Change in volume per atom, density of states near the Fermi level and distance to the site's neighbours in a set of point defects in crystals that contain hafnium

The following table holds calculated values. It gives the change in volume per atom, density of states near the Fermi level and distance to the site's neighbours for 9 point defects in crystals that contain hafnium. The calculations used rev-vdW-DF2 in CP2K.

| crystal | crystal structure | defect | change in volume (%) | DOS within 0.4 eV of the Fermi level (states/eV per atom) | mean distance to neighbours (Å) |
|---|---|---|---|---|---|
| Hf3Nb2Al3 | P6_3/mcm | 25% Sc | 1.52 | 0.828 | 2.81 |
| Hf4Ni7Ge6 | Im-3m | 14.3% Pd | 2.27 | 0.728 | 2.56 |
| HfVSi | P4/nmm | 25% Zr | 0.68 | 0.501 | 2.73 |
| ZrHfTa2Si4 | Pmm2 | 12.5% Nb, +2% biaxial strain in the (001) plane | 0.03 | 0.467 | 2.88 |
| HfTeSe | P-6m2 | 12.5% Ta | -1.41 | 0.456 | 2.83 |
| HfTi2N3 | Immm | 16.7% P | 10.68 | 0.419 | 2.42 |
| HfN | rock salt | 6.25% Cd | 1.31 | 0.277 | 2.34 |
| HfTe2 | CdI2 type | 11.1% Lu | 0.92 | 0.194 | 2.98 |
| ZrHfBr3Cl3 | P31m | 11.1% Se | 0.95 | 0.162 | 2.56 |

The table shows a tendency. The distance to the site's neighbours mostly falls as the change in volume per atom grows. Hf3Nb2Al3 with 25% Sc and ZrHfBr3Cl3 with 11.1% Se go against this tendency. The change in volume per atom of Hf3Nb2Al3 with 25% Sc is larger, at 1.52 % against 0.95 %. Yet its distance to the site's neighbours is larger, at 2.81 Å against 2.56 Å. No crystal in the table has a change in volume per atom above that of HfTi2N3 with 16.7% P, which is 10.68 %. None has a change in volume per atom below that of HfTeSe with 12.5% Ta, which is -1.41 %.